**Point defects in crystals that contain cobalt: distance to the site's neighbours and change in volume per atom**

The following distance to the site's neighbours and change in volume per atom of 18 point defects in crystals that contain cobalt come from calculations I ran in MACE with MACE-MPA-0.

\begin{tabular}{lrrrr}
\hline
crystal & crystal structure & defect & mean distance to neighbours (Å) & change in volume (\%) \\
\hline
CoNiSi4 & P4/mmm & Ru-doped, cell of 24 atoms & 2.41 & 2.3 \\
LiCoO2 & R-3m & 6.25\% Pb, +2\% biaxial strain in the (0001) plane & 2.26 & 2.8 \\
Co3Pt5Si7Ge & Pm & 7.14\% Al & 2.60 & 0.5 \\
Co3IrSi4 & R3 & 25\% Ge & 2.64 & 3.3 \\
Co2Pd & CdI2 type & 5.56\% Zn & 2.65 & 1.0 \\
CaCo2As2 & I4/mmm & 25\% Ge & 2.34 & -1.6 \\
Co & fcc & 6.25\% Mn & 2.52 & 0.9 \\
Co5Cu & P-62m & 25\% Ni & 2.49 & -0.4 \\
CoNiPtRu & P4mm & 12.5\% Cu & 2.65 & 0.2 \\
Co23B6 & Fm-3m & Fe-doped, cell of 29 atoms & 2.37 & 0.2 \\
Co9Pd5 & P3m1 & 11.1\% Fe & 2.61 & 0.7 \\
Al4Co2AgRu & R-3m & Ni-doped, cell of 32 atoms & 2.77 & 0.3 \\
TaNbCo4 & P-3m1 & 16.7\% Zr & 2.86 & 0.8 \\
VCo2Si6 & P-3m1 & Sn-doped, cell of 36 atoms & 2.71 & 1.7 \\
NbCoCu & Imma & 25\% Mn & 2.84 & -0.6 \\
Al2CoNi & P4/mmm & 12.5\% Pt & 2.56 & 1.7 \\
Al2CoCu & P4/mmm & 12.5\% Mn & 2.70 & 0.3 \\
CoCu & P-3m1 & 8.33\% Ag & 2.60 & 2.4 \\
\hline
\end{tabular}

There is no evident tendency linking change in volume per atom and distance to the site's neighbours among these entries.